Crystals of space group Imm2 that contain phosphorus and their calculated band gap, lattice parameter a and formation energy

We calculated the band gap, lattice parameter a and formation energy of 6 crystals of space group Imm2 that contain phosphorus with TPSS as implemented in VASP 6.6.1, and the table that follows reports the values obtained.

\begin{tabular}{lrrr}
\hline
crystal & band gap (eV) & a (Å) & formation energy (eV/atom) \\
\hline
In3As2P & 0.000 & 4.307 & -0.2027 \\
Al3P2N & 0.428 & 3.609 & -0.7658 \\
Al3SbP2 & 0.756 & 4.042 & -0.4324 \\
Ga3As2P & 0.860 & 3.984 & -0.3621 \\
Al3As2P & 1.513 & 3.984 & -0.5407 \\
Al3AsP2 & 1.544 & 3.934 & -0.5934 \\
\hline
\end{tabular}

The calculated lattice parameter a reaches its largest value for In3As2P, namely 4.307 Å, and its smallest for Al3P2N, namely 3.609 Å. The lattice parameter a and the formation energy broadly rise together: crystals whose lattice parameter a is larger usually also have a higher formation energy. One pair that departs from this trend is Al3SbP2 and Ga3As2P. Although the lattice parameter a of Al3SbP2 is larger (4.042 Å compared with 3.984 Å), its formation energy of -0.4324 eV/atom is lower than the -0.3621 eV/atom found for Ga3As2P.